VASP was used to calculate the maximum atomic spin moment and defect formation energy of 8 point defects in crystals that contain selenium with PBEsol, and the results were entered in the table.

```
crystal,crystal structure,defect,max. spin moment of an atom (μB),defect formation energy (eV)
FeCuSe2,P-42m,"Cu-on-Fe antisite, cell of 32 atoms",2.83,0.527
FeCu2Se2S,P3m1,"Fe-on-Cu antisite (next to 4 S), cell of 36 atoms",2.80,-0.256
ZnSe,zinc blende,"Zn-on-Se antisite, cell of 32 atoms",0.23,3.270
Na3CaLuSe4,P-43m,"Na-on-Lu antisite, cell of 36 atoms",0.19,4.245
WMoSe4,–,"Mo vacancy, sheet, cell of 35 atoms",0.21,6.073
MnGeP2Se6,–,"Se-on-P antisite, sheet, cell of 30 atoms",3.91,1.323
ZnIn2Se4,I-4,"In vacancy (site 1 of 2), cell of 34 atoms",0.25,3.772
In2CdSe4,P-42m,"Cd vacancy, cell of 27 atoms",0.28,2.671
```

Of the crystals listed, the Mo vacancy in WMoSe4 had the highest defect formation energy, 6.073 eV, and the Fe-on-Cu antisite in FeCu2Se2S had the lowest defect formation energy, -0.256 eV. The crystals with the higher defect formation energy generally had the smaller maximum atomic spin moment. Compared with the Fe-on-Cu antisite in FeCu2Se2S, the Se-on-P antisite in MnGeP2Se6 had a higher defect formation energy, 1.323 eV against -0.256 eV, but a larger maximum atomic spin moment, 3.91 μB against 2.80 μB, contrary to the tendency.